The densities of states near the Fermi level given here for 13 crystals of space group C2/m come from PBE calculations in SIESTA 5.4.2. Structures had been relaxed with PBEsol before these calculations. Mean atomic masses follow from the formulas, not from the calculations.

| crystal | mean atomic mass (u) | DOS within 0.2 eV of the Fermi level (states/eV per atom) |
|---|---|---|
| ZnAlIr4B4 | 90.4 | 0.21 |
| Cu5Au2 | 101.7 | 0.28 |
| MgHg2 | 141.8 | 0.30 |
| TiTaAl6 | 48.8 | 0.31 |
| Hf3S4 | 94.8 | 0.35 |
| Al7Cu | 31.6 | 0.38 |
| Al6In | 39.5 | 0.39 |
| Al5Ga | 34.1 | 0.40 |
| TiTa2CrW2 | 138.2 | 0.43 |
| HfTa2CrW2 | 160.0 | 0.46 |
| Nb3W4 | 144.9 | 0.49 |
| ZrTa2CrW2 | 145.5 | 0.49 |
| Nb3CrN4 | 48.3 | 0.50 |

Knowing the mean atomic mass says little here about the density of states near the Fermi level.